Results for point defects in crystals that contain fluorine: maximum gap near the Fermi level and maximum atomic spin moment

Calculations with HSE06 in VASP 6.6.1 gave the maximum gap near the Fermi level and maximum atomic spin moment listed here for 8 point defects in crystals that contain fluorine. The geometries used here came from an earlier relaxation with r2SCAN.

| crystal | crystal structure | defect | max. gap near the Fermi level (eV) | max. spin moment of an atom (μB) |
|---|---|---|---|---|
| ZrVF6 | Fm-3m | Zr-on-V antisite, cell of 32 atoms | 1.67 | 2.694 |
| MoBiF6 | R-3 | Sb-doped, cell of 32 atoms | 3.44 | 2.624 |
| KNaMg2F6 | P4/mmm | 16.7% O | 5.39 | 0.800 |
| Mg3CdF8 | P2/m | Mg vacancy (site 2 of 2), cell of 23 atoms | 5.31 | 0.539 |
| SrF2 | fluorite | Se-doped, cell of 24 atoms | 4.43 | 0.525 |
| CaZnF4 | I4_1/a | Zn vacancy, cell of 23 atoms | 6.96 | 0.248 |
| RbCdF3 | cubic perovskite | Cd vacancy, cell of 39 atoms | 4.92 | 0.158 |
| RbCaF3 | cubic perovskite | F vacancy, cell of 39 atoms | 6.25 | 0.043 |

- Crystals with a larger maximum atomic spin moment mostly had a smaller maximum gap near the Fermi level.
- KNaMg2F6 with 16.7% O and Se-doped SrF2 went against this. KNaMg2F6 with 16.7% O had the larger maximum atomic spin moment, 0.800 μB against 0.525 μB, but its maximum gap near the Fermi level, 5.39 eV, was larger than the 4.43 eV of Se-doped SrF2.
- The maximum atomic spin moment ranged from 0.043 μB for the F vacancy in RbCaF3 to 2.694 μB for the Zr-on-V antisite in ZrVF6.